## Calculated band gap and effective electron mass of crystals of space group Cm

This table gives calculated values of the band gap and effective electron mass for 15 crystals of space group Cm. The calculations used rSCAN as implemented in VASP. Before these calculations, the structures were relaxed with a different method, r2SCAN. Unlike the other columns, the mean atomic mass is not calculated but taken from the formula of each crystal.

```
crystal        mean atomic mass (u)  band gap (eV)  electron mass (mₑ)
Mg2Zn3CdO6                     37.8           1.68               0.254
MgZnGe2O6                      33.1           1.01               0.270
Al4GaInN6                      31.4           2.81               0.275
YSc4GaN6                       35.2           0.69               0.277
Ga2SiGeO7                      32.0           3.51               0.347
Si4GeSn2PbO16                  36.9           2.15               0.351
AlGa3B2N6                      28.5           3.23               0.368
MgZnSi2O6                      24.2           2.42               0.385
ZrSi2GeO8                      29.0           4.38               0.592
YAlO3                          32.8           2.80               0.791
Ba2SrTi3O9                     43.3           2.54               0.917
LuScTa2O8                      59.2           4.14               1.006
ScNb2AlO8                      32.1           3.68               1.155
LaNb2AlO8                      40.0           3.35               1.275
Sc2SiGeO7                      27.5           5.02               2.141
```

- There is a tendency for a larger effective electron mass to go with a larger band gap.
- The trend does not hold everywhere. Compared with Ga2SiGeO7, Ba2SrTi3O9 has a larger effective electron mass (0.917 mₑ against 0.347 mₑ), but its band gap is smaller (2.54 eV against 3.51 eV).
- The largest effective electron mass in the table belongs to Sc2SiGeO7 (2.141 mₑ), the smallest to Mg2Zn3CdO6 (0.254 mₑ).
- The 4 crystals that contain scandium have a mean effective electron mass of 1.145 mₑ, compared with 0.530 mₑ for the others.